Point defects in crystals that contain gallium: calculated distance to the site's neighbours and change in volume per atom

We report the distance to the site's neighbours and change in volume per atom of 9 point defects in crystals that contain gallium. Each value was calculated with rVV10, as implemented in the unnamed plane-wave code.

| crystal | crystal structure | defect | mean distance to neighbours (Å) | change in volume (%) |
|---|---|---|---|---|
| GaS | P6_3/mmc | 25% C | 2.24 | -6.227 |
| GaSe | P-6m2 | Cu-doped, cell of 32 atoms | 2.39 | -1.484 |
| Ga3InSe4 | P3m1 | Si-doped, cell of 32 atoms | 2.42 | -0.948 |
| Ga8Se5S3 | P3m1 | As-doped, cell of 48 atoms | 2.46 | 0.234 |
| GaIn3Se3S | P3m1 | Si-doped, cell of 32 atoms | 2.49 | 0.045 |
| Ga4Te3S | Cm | Fe-doped, cell of 32 atoms | 2.55 | -0.674 |
| Ga3InTeS3 | P3m1 | Pb-doped, cell of 32 atoms | 2.98 | 2.563 |
| GaGe2SbTe5 | P3m1 | In-doped, cell of 36 atoms | 3.10 | -0.318 |
| Ga2GeSb2Te7 | P3m1 | Pb-doped, cell of 48 atoms | 3.18 | 1.723 |

Pb-doped Ga2GeSb2Te7 has the largest distance to the site's neighbours in the table, and GaS with 25% C has the smallest distance to the site's neighbours. A larger change in volume per atom is, in most cases, accompanied by a larger distance to the site's neighbours. The trend does not hold for As-doped Ga8Se5S3 and Fe-doped Ga4Te3S. Although the change in volume per atom of As-doped Ga8Se5S3 is larger (0.234 % compared with -0.674 %), its distance to the site's neighbours is smaller, at 2.46 Å against 2.55 Å.